For 6 sheets that contain titanium, the table reports work function and density of states near the Fermi level. All entries come from LDA calculations run in CP2K. Before the calculations, each structure was relaxed with PBE+D3(BJ).

```
crystal           form  work function (eV)  DOS within 0.2 eV of the Fermi level (states/eV per atom)
Ti5AlI2       2 layers                 3.9                                                       1.02
TiTe2         2 layers                 5.1                                                       0.47
TiBr3     single layer                 5.3                                                       0.75
TiClO         2 layers                 5.5                                                       0.51
TiSe2         3 layers                 5.5                                                       0.30
TiSnSe3S  single layer                 5.9                                                       0.20
```

In general, a higher density of states near the Fermi level goes with a smaller work function in this table. For TiBr3 (density of states near the Fermi level 0.75 states/eV per atom, work function 5.3 eV) and TiTe2 (density of states near the Fermi level 0.47 states/eV per atom, work function 5.1 eV), the tendency fails: the higher density of states near the Fermi level belongs to TiBr3, yet its work function is larger. Among all entries, TiSnSe3S shows the largest work function (5.9 eV) and Ti5AlI2 the smallest (3.9 eV).